This table covers 14 point defects in crystals that contain tantalum. Their density of states near the Fermi level, defect formation energy and maximum shift of a host atom were obtained from calculations with r2SCAN in the unnamed plane-wave code.

| crystal | crystal structure | defect | DOS within 0.4 eV of the Fermi level (states/eV per atom) | defect formation energy (eV) | max. shift of a host atom (Å) |
|---|---|---|---|---|---|
| ZrHfTaSe6 | – | Se vacancy (next to 2 Hf and 1 Ta), sheet, cell of 26 atoms | 0.42 | 3.263 | 0.445 |
| Sc5Ta5Ge6 | Pm | Ge vacancy (site 1 of 6), cell of 31 atoms | 0.60 | 3.586 | 0.392 |
| Ta5Si3 | P6_3/mcm | Si vacancy, cell of 31 atoms | 0.56 | 2.133 | 0.281 |
| TaMoN2 | P-3m1 | Mo vacancy (site 1 of 2), cell of 31 atoms | 0.31 | 1.170 | 0.153 |
| TaNb2VC3 | R3m | Ta vacancy, cell of 27 atoms | 0.46 | 5.092 | 0.108 |
| Ta8Pt | I4/mmm | Pt-on-Ta antisite (8-fold site), cell of 27 atoms | 0.80 | 1.300 | 0.100 |
| Ta4Ru3W | I4/mmm | Ta vacancy, cell of 31 atoms | 0.54 | 1.869 | 0.099 |
| TaNb2C3 | P2/m | Nb vacancy (site 3 of 3), cell of 23 atoms | 0.29 | 4.556 | 0.088 |
| TaNb7As2P6 | Cm | Nb vacancy (site 2 of 7), cell of 31 atoms | 0.42 | 4.440 | 0.079 |
| HfTa4C5 | R-3m | C vacancy (site 1 of 3), cell of 39 atoms | 0.30 | 1.513 | 0.067 |
| TaNbP2 | Cm | P vacancy (site 6 of 6), cell of 35 atoms | 0.27 | 4.442 | 0.053 |
| ZrTa5C6 | P-3m1 | C vacancy (site 1 of 3), cell of 47 atoms | 0.28 | 0.863 | 0.043 |
| TaNbC2 | R-3m | Ta-on-Nb antisite, cell of 28 atoms | 0.32 | -0.096 | 0.022 |
| Ta5NbN6 | Pm | Nb-on-Ta antisite (site 4 of 5), cell of 24 atoms | 0.10 | 0.038 | 0.018 |

The density of states near the Fermi level and the maximum shift of a host atom tend to rise together in this table. The Pt-on-Ta antisite in Ta8Pt has a higher density of states near the Fermi level than the Se vacancy in ZrHfTaSe6 (0.80 states/eV per atom against 0.42 states/eV per atom), yet its maximum shift of a host atom is smaller, at 0.100 Å against 0.445 Å.

The energies listed apply to neutral defects, taking the pure elements as the source and sink of exchanged atoms.